The table lists 10 crystals of space group P-6m2 with their elastic constant C44, elastic constant C33 and elastic constant C11. We calculate all values with PBEsol in Quantum ESPRESSO.

```json
[
  {"crystal": "Ta2WCN2", "C44 (GPa)": 232, "C33 (GPa)": 775, "C11 (GPa)": 617},
  {"crystal": "TiMoN2", "C44 (GPa)": 222, "C33 (GPa)": 763, "C11 (GPa)": 615},
  {"crystal": "Fe3N", "C44 (GPa)": 98, "C33 (GPa)": 490, "C11 (GPa)": 417},
  {"crystal": "Zr3MoN4", "C44 (GPa)": 97, "C33 (GPa)": 499, "C11 (GPa)": 447},
  {"crystal": "VMo3N4", "C44 (GPa)": 169, "C33 (GPa)": 824, "C11 (GPa)": 670},
  {"crystal": "ScCu2IN2", "C44 (GPa)": 31, "C33 (GPa)": 180, "C11 (GPa)": 195},
  {"crystal": "HfMoN2", "C44 (GPa)": 195, "C33 (GPa)": 671, "C11 (GPa)": 552},
  {"crystal": "RbBa2PCl2", "C44 (GPa)": 10, "C33 (GPa)": 47, "C11 (GPa)": 44},
  {"crystal": "NiRh3", "C44 (GPa)": 78, "C33 (GPa)": 454, "C11 (GPa)": 448},
  {"crystal": "SiSn", "C44 (GPa)": 28, "C33 (GPa)": 138, "C11 (GPa)": 119}
]
```

The elastic constant C11 ranges from 44 GPa for RbBa2PCl2 to 670 GPa for VMo3N4. As a rule, a higher elastic constant C11 comes with a higher elastic constant C33. The rule is a tendency, not a law. An exception is NiRh3 against Fe3N: NiRh3 has the higher elastic constant C11 of the two (448 GPa against 417 GPa), yet its elastic constant C33 of 454 GPa is lower than that of Fe3N (490 GPa). Group the crystals. Those that contain nitrogen (7 of them) average 502 GPa in elastic constant C11. The remaining ones average 204 GPa.